Crystals that contain yttrium, calculated Young's modulus and maximum zone-centre phonon frequency without LO shift

This record gives calculated Young's modulus and maximum zone-centre phonon frequency without LO shift for 11 crystals that contain yttrium. The calculations were run in UPET with PET-OMAD-S. No calculation was needed for the mean atomic mass, which followed from the formula.

\begin{tabular}{lrrr}
\hline
crystal & Young's modulus (GPa) & max. phonon at Γ, no LO shift (cm⁻¹) & mean atomic mass (u) \\
\hline
YSc3InN5 (R3m) & 301 & 628 & 40.86 \\
Y2Sc2InN5 (I4/mmm) & 296 & 643 & 45.26 \\
YScAl2N4 (P2/m) & 293 & 678 & 30.48 \\
Y3Sc2GaN6 (P3m1) & 238 & 614 & 42.53 \\
Y2AlGa2N5 (I-4m2) & 104 & 672 & 41.43 \\
YInN2 (P3m1) & 94 & 534 & 57.94 \\
YGa2Pd (Cmmm) & 86 & 261 & 83.69 \\
Y2GaSn2Sb (Amm2) & 63 & 186 & 101.12 \\
KYSe2 (R-3m) & 61 & 211 & 71.49 \\
CaYGeH (P-6m2) & 60 & 1209 & 50.66 \\
KYTe2 (R-3m) & 44 & 183 & 95.80 \\
\hline
\end{tabular}

Crystals with a higher Young's modulus generally had a lower mean atomic mass. Against the tendency, YGa2Pd shows a higher Young's modulus than CaYGeH (86 GPa vs. 60 GPa), while its mean atomic mass is higher (83.69 u vs. 50.66 u). Comparing Y2Sc2InN5 with Y2AlGa2N5 gave one more exception. For Y2Sc2InN5, the Young's modulus was higher (296 GPa as opposed to 104 GPa), whereas the mean atomic mass was higher (45.26 u as opposed to 41.43 u). YSc3InN5 came out with the highest Young's modulus, 301 GPa. At the other end, KYTe2 gave 44 GPa. A mean Young's modulus of 282 GPa was found for the 4 crystals that contain scandium, compared with 73 GPa for the remainder.